**Crystals of space group P3m1 that contain nitrogen and their formation energy, mean nearest-neighbour distance and density**

The formation energy, mean nearest-neighbour distance and density shown here for 11 crystals of space group P3m1 that contain nitrogen were obtained by calculation, with LDA as the method and VASP as the program. The mean atomic mass in the table is taken from the formula rather than from the calculations.

<table>
<tr><th>crystal</th><th>formation energy (eV/atom)</th><th>mean nearest-neighbour distance (Å)</th><th>mean atomic mass (u)</th><th>density (g/cm³)</th></tr>
<tr><td>ZnGeN2</td><td>−0.311</td><td>1.860</td><td>41.5</td><td>6.14</td></tr>
<tr><td>GaBiN2</td><td>0.069</td><td>2.034</td><td>76.7</td><td>8.34</td></tr>
<tr><td>V4WCN4</td><td>−1.175</td><td>2.056</td><td>45.6</td><td>8.68</td></tr>
<tr><td>Ga2InAsN2</td><td>−0.196</td><td>2.078</td><td>59.5</td><td>6.26</td></tr>
<tr><td>GaIn2AsN2</td><td>−0.177</td><td>2.112</td><td>67.0</td><td>6.47</td></tr>
<tr><td>Ga3AsPN</td><td>−0.238</td><td>2.161</td><td>54.8</td><td>5.22</td></tr>
<tr><td>Hf2Nb3VN6</td><td>−1.668</td><td>2.162</td><td>64.2</td><td>10.38</td></tr>
<tr><td>Nb4Mo2C3N3</td><td>−0.796</td><td>2.162</td><td>53.5</td><td>8.55</td></tr>
<tr><td>Ta4WCN4</td><td>−1.153</td><td>2.182</td><td>97.6</td><td>15.44</td></tr>
<tr><td>Nb4WCN4</td><td>−1.089</td><td>2.187</td><td>62.4</td><td>9.74</td></tr>
<tr><td>In3As2N</td><td>0.010</td><td>2.377</td><td>84.7</td><td>6.12</td></tr>
</table>

There is an inverse tendency here: a higher density usually comes with a lower formation energy. The tendency does not always hold. For GaBiN2 the density is 8.34 g/cm³, for Ga3AsPN it is 5.22 g/cm³. The formation energy of GaBiN2 is 0.069 eV/atom, which is higher than the −0.238 eV/atom of Ga3AsPN.

Consider the series V4WCN4 −1.175 eV/atom, Nb4WCN4 −1.089 eV/atom, Ta4WCN4 −1.153 eV/atom. Only one element changes, moving down its group, and the formation energy does not follow a single direction. Grouping by whether they contain niobium, we find a mean formation energy of −1.184 eV/atom for the 3 that do and −0.396 eV/atom for those that do not.